Computed Young's modulus, bulk modulus and volume per atom for crystals that contain silver

Runs in UPET 0.3.1 with PET-OMAD-S gave the Young's modulus, bulk modulus and volume per atom of the 16 crystals that contain silver listed in the table.

<table>
<tr><th>crystal</th><th>structure</th><th>Young's modulus (GPa)</th><th>bulk modulus (GPa)</th><th>volume per atom (Å³)</th></tr>
<tr><td>TlAgTe</td><td>Pnma</td><td>27.93</td><td>42.80</td><td>26.90</td></tr>
<tr><td>Ta2Ag</td><td>Fmmm</td><td>117.39</td><td>165.65</td><td>17.21</td></tr>
<tr><td>ZnAg2GeTe4</td><td>I-4</td><td>44.01</td><td>46.67</td><td>29.79</td></tr>
<tr><td>LiAl3Ag2Te6</td><td>P31m</td><td>36.58</td><td>47.77</td><td>26.17</td></tr>
<tr><td>Hf2CdAg</td><td>P4mm</td><td>112.92</td><td>97.33</td><td>19.86</td></tr>
<tr><td>Al2CuAg</td><td>Cm</td><td>99.49</td><td>104.15</td><td>14.70</td></tr>
<tr><td>NaAgCl2</td><td>P3m1</td><td>32.50</td><td>34.20</td><td>21.08</td></tr>
<tr><td>TlAgSe2</td><td>I-42d</td><td>38.47</td><td>47.84</td><td>28.38</td></tr>
<tr><td>Al2CdAg5</td><td>Pmm2</td><td>95.65</td><td>102.80</td><td>16.58</td></tr>
<tr><td>Ag3Hg3Sn2</td><td>Pmm2</td><td>22.24</td><td>65.37</td><td>20.83</td></tr>
<tr><td>Al2Cu3Ag3</td><td>Pm</td><td>65.17</td><td>122.05</td><td>14.12</td></tr>
<tr><td>Al3GaAg4S8</td><td>C2</td><td>52.95</td><td>70.59</td><td>20.75</td></tr>
<tr><td>Y3Mg3CuAg2</td><td>Amm2</td><td>54.29</td><td>54.01</td><td>21.94</td></tr>
<tr><td>CuAg</td><td>R-3m</td><td>112.56</td><td>131.88</td><td>14.17</td></tr>
<tr><td>Mg2AgRh</td><td>Heusler</td><td>59.02</td><td>94.06</td><td>15.85</td></tr>
<tr><td>Cd2AgAu</td><td>Heusler</td><td>50.36</td><td>99.99</td><td>18.15</td></tr>
</table>

The table showed a tendency for the bulk modulus to be lower in crystals whose volume per atom was larger. TlAgSe2 and NaAgCl2 were one exception. Although TlAgSe2 had the larger volume per atom (28.38 Å³, against 21.08 Å³ for NaAgCl2), its bulk modulus of 47.84 GPa was higher than the 34.20 GPa of NaAgCl2. The 3 crystals that contain tellurium had a mean volume per atom of 27.62 Å³. The others had a mean of 18.74 Å³. The largest volume per atom in the table was found for ZnAg2GeTe4, at 29.79 Å³. The smallest volume per atom was that of Al2Cu3Ag3, at 14.12 Å³.